This table collects PET-OMat-S+D3(BJ) results for the mean nearest-neighbour distance and surface energy of 11 films that contain cadmium. I performed the calculations with UPET 0.3.1.

| crystal | crystal structure | film | mean nearest-neighbour distance (Å) | surface energy (J/m²) |
|---|---|---|---|---|
| CdHg2Te3(010) | Imm2 | 13.8 Å | 2.797 | 0.264 |
| Cd2HgTe2S(010) | Imm2 | 8.9 Å | 2.667 | 0.338 |
| CdHgSeS(11-20) | R3m | 4.2 Å | 2.514 | 0.341 |
| Cd5HgTe3Se3(010) | Cm | 6.7 Å | 2.673 | 0.398 |
| MgZn2Cd2Te5(11-20) | R3m | 6.7 Å | 2.685 | 0.413 |
| Cd4HgS5(11-20) | R3m | 4.2 Å | 2.473 | 0.442 |
| BeCdSeS(11-20) | R3m | 3.9 Å | 2.167 | 0.451 |
| MgCd4TeS4(100) | I-4m2 | 4.3 Å | 2.479 | 0.464 |
| Zn3CdSe2S2(11-20) | P3m1 | 6.0 Å | 2.372 | 0.503 |
| MgCd2Se3(100) | I-4m2 | 10.7 Å | 2.586 | 0.519 |
| ZnCd2S3(100) | C2 | 12.0 Å | 2.379 | 0.591 |

In general, the mean nearest-neighbour distance is smaller where the surface energy is higher, although the trend is not strict. An exception is found for MgCd2Se3(100) and Cd4HgS5(11-20): the surface energy of MgCd2Se3(100) is higher (0.519 J/m² against 0.442 J/m²), yet its mean nearest-neighbour distance is larger (2.586 Å against 2.473 Å).